Here we look at 10 crystals that contain sulfur. Their minimum direct gap and effective hole mass were calculated with LDA, using FLEUR, and are collected in the table. Before these calculations, the structures were relaxed with a different method, rev-vdW-DF2. Keep in mind that the mean atomic mass needs no calculation of this kind, since the formula alone fixes it.

```
crystal   structure  minimum direct gap (eV)  mean atomic mass (u)  hole mass (mₑ)
SrSnS3          R3m                      0.6                  60.5            1.19
PtSnS4         P3m1                      1.3                  73.7            1.04
ZrSn2S6       P-3m1                      1.3                  57.9            0.83
WMoSe2S2      P-6m2                      1.1                  83.6            0.82
MoS2       P6_3/mmc                      1.7                  53.4            0.75
Sn2S3          Pnma                      0.5                  66.7            0.70
Sc2Ge2S5      P-3m1                      0.9                  43.9            0.60
HfPtS4         P2/m                      0.8                  83.6            0.57
GeSnS2       P2_1/m                      1.0                  63.9            0.46
PbS            Cmcm                      0.9                 119.6            0.19
```

The largest minimum direct gap in the table is that of MoS2, at 1.7 eV. At the other end stands Sn2S3, with 0.5 eV. Comparing the effective hole mass and the minimum direct gap column, we find no clear trend between them.